We calculated the minimum direct gaps of 6 crystals of space group I4/m with PBEsol in CP2K, and the table collects the results. All structures were taken after a relaxation with r2SCAN. The mean atomic mass needs no calculation beyond the formula itself.

```
crystal    mean atomic mass (u)  minimum direct gap (eV)
Sr2TaGaO6                 52.19                    4.130
Sr2TaInO6                 56.70                    4.113
Sr2MgWO6                  47.94                    3.058
Sr2ZrPbO6                 56.97                    2.466
HfPbO3                    86.74                    2.213
Ba2SnPbO6                 69.66                    0.292
```

Among these crystals, Ba2SnPbO6 has the smallest minimum direct gap, 0.292 eV, while that of Sr2TaGaO6 is largest, 4.130 eV. A higher mean atomic mass tends to go with a smaller minimum direct gap in this table. The tendency does not hold for Sr2TaGaO6 and Sr2MgWO6. Although Sr2TaGaO6 has the higher mean atomic mass, 52.19 u compared with 47.94 u, its minimum direct gap of 4.130 eV is larger than the 3.058 eV of Sr2MgWO6. The mean atomic mass hardly separates Sr2TaInO6 from Sr2ZrPbO6 (56.70 u and 56.97 u), while the minimum direct gap does: 4.113 eV for Sr2TaInO6, 2.466 eV for Sr2ZrPbO6.